# Table of refractive index and minimum direct gap for crystals of space group C2/m

For 9 crystals of space group C2/m, the refractive index and minimum direct gap were calculated with r2SCAN+D3(BJ)-ATM, using the unnamed plane-wave code, and the results are collected in the table. The geometries come from a prior relaxation with r2SCAN, a method other than the one used for the properties. The column of mean atomic mass comes from the formula, not from the calculations.

\begin{tabular}{lrrr}
\hline
crystal & long-wavelength refractive index & mean atomic mass (u) & minimum direct gap (eV) \\
\hline
Mg2GeSnO6 & 1.93 & 33.6 & 3.20 \\
Ga2O3 & 1.94 & 37.5 & 3.05 \\
Mg2SiGeO6 & 1.85 & 24.5 & 4.58 \\
YNbO4 & 1.99 & 41.0 & 4.36 \\
LaNbO4 & 2.03 & 49.3 & 4.07 \\
Mg2TiGeO6 & 2.10 & 26.5 & 2.85 \\
Sc2S3 & 2.67 & 37.2 & 1.66 \\
NbAlO4 & 1.97 & 30.6 & 4.27 \\
Sc2Ge2O7 & 1.89 & 31.6 & 5.17 \\
\hline
\end{tabular}

- In the refractive index column, the top value is found for Sc2S3 and the bottom value for Mg2SiGeO6, 2.67 and 1.85 respectively.
- The minimum direct gap and the refractive index move mostly in opposite directions: a larger minimum direct gap usually goes with a lower refractive index.
- The minimum direct gap of YNbO4 is larger than that of Mg2GeSnO6, 4.36 eV compared with 3.20 eV, and still its refractive index is higher: 1.99 for YNbO4, 1.93 for Mg2GeSnO6.